Calculated ionisation energy and electron affinity of films that contain oxygen

Here are the ionisation energy and electron affinity I calculated for 7 films that contain oxygen, using PBE+U as implemented in GPAW. The geometries come from an earlier relaxation with PBEsol, not from these calculations.

| crystal | crystal structure | film | ionisation energy (eV) | electron affinity (eV) |
|---|---|---|---|---|
| LiGaCo2O4(010) | C2/m | 4.2 Å | 3.8 | 3.707 |
| ScIn2Cu3O6(010) | C2/m | 9.8 Å | 4.5 | 3.677 |
| InCu3O2(0001) | R-3m | 6.5 Å | 4.9 | 3.483 |
| MnWO4(001) | P2/c | 10.0 Å | 6.1 | 4.171 |
| VO2(001) | rutile | 5.6 Å | 6.1 | 4.950 |
| NbVO4(110) | I4_1md | 4.7 Å | 6.3 | 4.698 |
| YVO4(100) | I4_1/amd | 10.7 Å | 7.3 | 4.316 |

The electron affinity ranges from 3.483 eV for InCu3O2(0001) up to 4.950 eV for VO2(001). The electron affinity follows the ionisation energy fairly well, in the sense that crystals whose ionisation energy is higher mostly have a larger electron affinity too.

Not every pair fits, though. InCu3O2(0001) has an ionisation energy of 4.9 eV and LiGaCo2O4(010) one of 3.8 eV, so InCu3O2(0001) is the one with the higher ionisation energy, and still its electron affinity of 3.483 eV is smaller than the 3.707 eV of LiGaCo2O4(010). The mean electron affinity is 4.655 eV for the 3 crystals that contain vanadium and 3.760 eV for all the others.